# Films that contain cadmium compared by work function and density of states near the Fermi level

The table below lists the work function and density of states near the Fermi level of 10 films that contain cadmium. All values were calculated with PBE in CP2K 2026.2.

| crystal | crystal structure | film | work function (eV) | DOS within 0.2 eV of the Fermi level (states/eV per atom) |
|---|---|---|---|---|
| Ti2Cd(110) | I4/mmm | 4.1 Å | 3.6 | 1.6 |
| ZrHf3CdPt(100) | – | 12 Å, Zr at the surface | 4.0 | 1.2 |
| Zr2Cd3Ir3(111) | – | 9 Å, Cd at the surface | 4.0 | 0.5 |
| CdNiO2(001) | – | 8 Å, Cd at the surface | 3.8 | 0.5 |
| LiCd(111) | Fd-3m | 11.6 Å | 3.0 | 0.4 |
| Li6Ga2InCd(11-20) | – | 9 Å, Cd at the surface | 3.7 | 0.4 |
| CdSnTe2(11-20) | R-3m | 6.7 Å | 4.3 | 0.4 |
| SrCdFeO4(001) | – | 12 Å, Cd at the surface | 4.4 | 0.2 |
| Mn2CdO3(001) | – | 7 Å, Mn at the surface | 3.5 | 0.1 |
| MnZn2CdO4(110) | – | 9 Å, Mn at the surface | 4.2 | 0.1 |

The mean density of states near the Fermi level is 0.2 states/eV per atom for the 4 crystals that contain oxygen and 0.8 states/eV per atom for all others. Sorting the table by work function does not bring the density of states near the Fermi level into any recognizable order.